### Films that contain oxygen: minimum direct gap, electron affinity and ionisation energy

Using SIESTA 5.4.2 with AM05, the minimum direct gap, electron affinity and ionisation energy were calculated for 9 films that contain oxygen. The table shows the results.

| crystal | crystal structure | film | minimum direct gap (eV) | electron affinity (eV) | ionisation energy (eV) |
|---|---|---|---|---|---|
| GeO2(0001) | P3_221 | 9.5 Å | 3.446 | 4.804 | 8.127 |
| TiSnO4(100) | I-4m2 | 7.8 Å | 2.804 | 4.584 | 7.013 |
| YNbO4(001) | P2/c | 7.9 Å | 3.565 | 3.474 | 6.925 |
| LiTaO3(11-20) | R-3 | 7.9 Å | 4.166 | 2.764 | 6.877 |
| In2O3(10-11) | R-3c | 9.2 Å | 0.840 | 5.476 | 6.296 |
| CsClO3(11-20) | R3m | 9.5 Å | 4.931 | 1.250 | 6.181 |
| ZnO(10-10) | – | 8 Å, O at the surface | 1.229 | 4.668 | 5.896 |
| Ta2O5(010) | Cmmm | 19.7 Å | 1.893 | 4.497 | 5.306 |
| NaHO(010) | P2_1/m | 10.1 Å | 3.163 | 0.825 | 3.881 |

At the top of the range of electron affinity is In2O3(10-11) with 5.476 eV. At the bottom is NaHO(010) with 0.825 eV. A larger minimum direct gap mostly goes with a smaller electron affinity in this table.

Compare GeO2(0001) with Ta2O5(010). The minimum direct gap of GeO2(0001) is larger (3.446 eV against 1.893 eV), while its electron affinity is larger (4.804 eV against 4.497 eV). Likewise, YNbO4(001) does not fit the pattern when set beside NaHO(010). Its minimum direct gap is larger (3.565 eV against 3.163 eV), yet the electron affinity of YNbO4(001) is larger than that of NaHO(010), 3.474 eV against 0.825 eV.